Calculated band gaps of 9 crystals of space group R-3m. Method LDA, program unnamed. Mean atomic mass follows from the formula, not from the calculations.

| crystal | band gap (eV) | mean atomic mass (u) |
|---|---|---|
| NaH | 3.06 | 12 |
| ScHO2 | 4.09 | 19 |
| B6As | 2.66 | 20 |
| MnCl2 | 0.87 | 42 |
| Mo2N | 0.00 | 69 |
| Ge | 0.00 | 73 |
| In3Cu | 0.00 | 102 |
| Hf3N2 | 0.00 | 113 |
| Tl2O | 0.33 | 142 |

Where mean atomic mass is higher, band gap is mostly smaller. An exception is Tl2O: its mean atomic mass is higher than that of Mo2N (142 u against 69 u), yet its band gap is larger (0.33 eV against 0.00 eV).